# Crystals that contain carbon and their calculated density of states near the Fermi level, formation energy, mean nearest-neighbour distance and Fermi velocity

For 8 crystals that contain carbon, we calculated the density of states near the Fermi level, formation energy, mean nearest-neighbour distance and Fermi velocity with LDA, using SIESTA 5.4.2, and collect the results in the following table.

| crystal | DOS within 0.2 eV of the Fermi level (states/eV per atom) | formation energy (eV/atom) | mean nearest-neighbour distance (Å) | mean Fermi velocity (×10⁵ m/s) |
|---|---|---|---|---|
| TiVC2 (P4/mmm) | 0.407 | -0.768 | 2.083 | 4.4 |
| TiWCN (R3m) | 0.337 | -1.074 | 2.106 | 6.3 |
| W2SiC (R-3m) | 0.610 | 0.031 | 2.253 | 5.2 |
| ZrVC (R3m) | 0.808 | -0.491 | 2.103 | 3.1 |
| TaWSiC (R3m) | 0.703 | -0.205 | 2.253 | 4.3 |
| ZrNbC2 (R-3m) | 0.313 | -0.862 | 2.252 | 6.3 |
| ZrNbC (R3m) | 0.669 | -0.585 | 2.198 | 3.8 |
| ZrTiC (R3m) | 0.501 | -0.689 | 2.157 | 3.4 |

Looking down the table, one sees that the formation energy mostly follows the density of states near the Fermi level: crystals with a higher density of states near the Fermi level usually have a higher formation energy. The trend does not hold for ZrVC and W2SiC. Although ZrVC has the higher density of states near the Fermi level of the two (0.808 states/eV per atom against 0.610 states/eV per atom), its formation energy is lower than that of W2SiC (-0.491 eV/atom against 0.031 eV/atom). Of all entries, ZrVC shows the highest density of states near the Fermi level, at 0.808 states/eV per atom, while ZrNbC2 shows the lowest density of states near the Fermi level, at 0.313 states/eV per atom. Averaged over the 3 crystals that contain titanium, the density of states near the Fermi level is 0.415 states/eV per atom. For the others, the mean is 0.621 states/eV per atom.